Results on band gaps for crystals that contain oxygen

So far, 11 crystals that contain oxygen have been calculated with r2SCAN in GPAW, and their band gaps are listed in the table. Relaxation of the structures had been done with PBEsol before this step. The column of mean atomic masses follows from each formula and needs no calculation.

| crystal | band gap (eV) | mean atomic mass (u) |
|---|---|---|
| MgO (zinc blende) | 4.33 | 20.2 |
| Li2CuO2 (Immm) | 0.00 | 21.9 |
| VAlO4 (I4_1/a) | 2.19 | 23.7 |
| V2CdO6 (C2/m) | 2.43 | 34.5 |
| MnCoO2 (P-3m1) | 0.00 | 36.5 |
| YTaSi2O8 (I-4m2) | 3.95 | 37.8 |
| SrCaSn2O6 (Fm-3m) | 2.40 | 46.1 |
| Y3TaO7 (Cmme) | 2.47 | 50.9 |
| MgTa2O6 (P-42_1m) | 3.67 | 53.6 |
| PbZrO3 (Amm2) | 3.07 | 69.3 |
| HfWO4 (Cmmm) | 0.00 | 71.1 |

On average, the band gap comes to 3.36 eV for the 3 crystals that contain tantalum, against 1.80 eV for the rest. As far as this table goes, knowing the mean atomic mass says little about the band gap.